Calculated densities of states at the Fermi level (method LDA, code SIESTA) are tabulated for 9 crystals that contain sulfur. Before these calculations, all structures were relaxed with PBE+D3(BJ). Unlike the other columns, the mean atomic mass does not come from the calculations but from the formula.

```
crystal    structure  DOS at the Fermi level (states/eV per atom)  mean atomic mass (u)
HfWSeS3         P3m1                                         0.24                  89.6
GaTlTeS          R3m                                         0.25                 108.4
WSnSe2S2        P3m1                                         0.25                  87.4
NbWSeS3         P3m1                                         0.45                  75.3
ReWSeS3         P3m1                                         0.51                  90.9
ReSnSe2S2       P3m1                                         0.51                  87.8
TiSnSe2S2       P3m1                                         0.63                  64.8
TaS2        P6_3/mmc                                         0.83                  81.7
NbS2        P6_3/mmc                                         0.96                  52.3
```

A higher density of states at the Fermi level mostly goes with a lower mean atomic mass. ReWSeS3 and WSnSe2S2 do not follow this: ReWSeS3 has the higher density of states at the Fermi level (0.51 states/eV per atom against 0.25 states/eV per atom), but its mean atomic mass is higher (90.9 u against 87.4 u). The 4 crystals that contain tungsten have a mean density of states at the Fermi level of 0.36 states/eV per atom. For the others, the mean is 0.64 states/eV per atom. Of all entries, the density of states at the Fermi level is highest for NbS2, at 0.96 states/eV per atom, and lowest for HfWSeS3, at 0.24 states/eV per atom.